The density and mean nearest-neighbour distance given here for 7 crystals of space group P4_2/nmc are computed values. They come from PET-OMAD-S calculations carried out with UPET. The mean atomic mass is derived from the formula of each crystal. It is not an output of the calculations.

| crystal | mean atomic mass (u) | density (g/cm³) | mean nearest-neighbour distance (Å) |
|---|---|---|---|
| ZrSe2 | 83.1 | 5.92 | 2.6622 |
| ZrS2 | 51.8 | 4.29 | 2.5278 |
| HfSe2 | 112.1 | 8.06 | 2.6325 |
| ZrO2 | 41.1 | 6.15 | 2.0699 |
| TiO2 | 26.6 | 4.59 | 1.8842 |
| Zn3P2 | 51.6 | 4.79 | 2.3427 |
| SnO2 | 50.2 | 7.30 | 2.0319 |

In this table, mean atomic mass and mean nearest-neighbour distance mostly rise together. A few crystals may depart from this. The trend does not hold for HfSe2 and ZrSe2. HfSe2 has a higher mean atomic mass than ZrSe2 (112.1 u and 83.1 u). Its mean nearest-neighbour distance of 2.6325 Å is still smaller than the 2.6622 Å of ZrSe2. Consider ZrO2 2.0699 Å, ZrS2 2.5278 Å, ZrSe2 2.6622 Å. Here one element is replaced by the next one down its group, and the mean nearest-neighbour distance increases every time.